**The volume per atom and formation energy of crystals of space group Amm2 from calculation**

We calculated the volume per atom and formation energy of 9 crystals of space group Amm2 with SevenNet-l3i5 in SevenNet. The table collects the results.

| crystal | volume per atom (Å³) | formation energy (eV/atom) |
|---|---|---|
| SrTi2SnO6 | 12.77 | -2.695 |
| Pd2Pt4Ge3 | 15.81 | -0.458 |
| Zn3CdS3O | 20.33 | -0.758 |
| ZrTiSn2O6 | 14.56 | -2.318 |
| Zr3SiO8 | 11.38 | -2.948 |
| AlGaIn2As4 | 26.62 | -0.322 |
| HfTiNb2Si8 | 15.25 | -0.535 |
| ZrTiS3O | 19.12 | -1.650 |
| CsRb3Pd2Bi2As2 | 37.65 | -0.460 |

The volume per atom is largest for CsRb3Pd2Bi2As2 (37.65 Å³) and smallest for Zr3SiO8 (11.38 Å³). Where the formation energy is higher, the volume per atom is mostly larger as well. One exception is Pd2Pt4Ge3, whose formation energy (-0.458 eV/atom) is higher than that of Zn3CdS3O (-0.758 eV/atom) while its volume per atom (15.81 Å³) is smaller than that of Zn3CdS3O (20.33 Å³). HfTiNb2Si8 is a further exception: its formation energy is higher than that of ZrTiS3O (-0.535 eV/atom vs. -1.650 eV/atom), yet its volume per atom is smaller than that of ZrTiS3O (15.25 Å³ vs. 19.12 Å³). For Pd2Pt4Ge3 and CsRb3Pd2Bi2As2, the formation energy is almost the same (-0.458 eV/atom, -0.460 eV/atom), while the volume per atom differs clearly (15.81 Å³, 37.65 Å³). Averaged over the 5 crystals that contain oxygen, the volume per atom is 15.63 Å³. The remaining crystals average 23.83 Å³.